Values of band gap and mean nearest-neighbour distance for 7 films that contain cadmium are given below. They were computed with GPAW 26.7.0 using PBE.

\begin{tabular}{lrrrr}
\hline
crystal & crystal structure & film & band gap (eV) & mean nearest-neighbour distance (Å) \\
\hline
Ca2CdPd(010) & – & 8 Å, Ca at the surface & 0.0 & 2.87 \\
CdTe(110) & zinc blende & 9.4 Å & 1.4 & 2.80 \\
LiCd(111) & Fd-3m & 3.9 Å & 0.0 & 2.69 \\
CdHgTeS(11-20) & R3m & 8.9 Å & 1.1 & 2.61 \\
MnCdPI(11-20) & P3m1 & 3.9 Å & 0.4 & 2.58 \\
ZnCdSeS(11-20) & P3m1 & 6.1 Å & 2.0 & 2.41 \\
SrCdFeO4(001) & – & 12 Å, Cd at the surface & 0.0 & 2.08 \\
\hline
\end{tabular}

No clear dependence of band gap on mean nearest-neighbour distance is apparent in these data.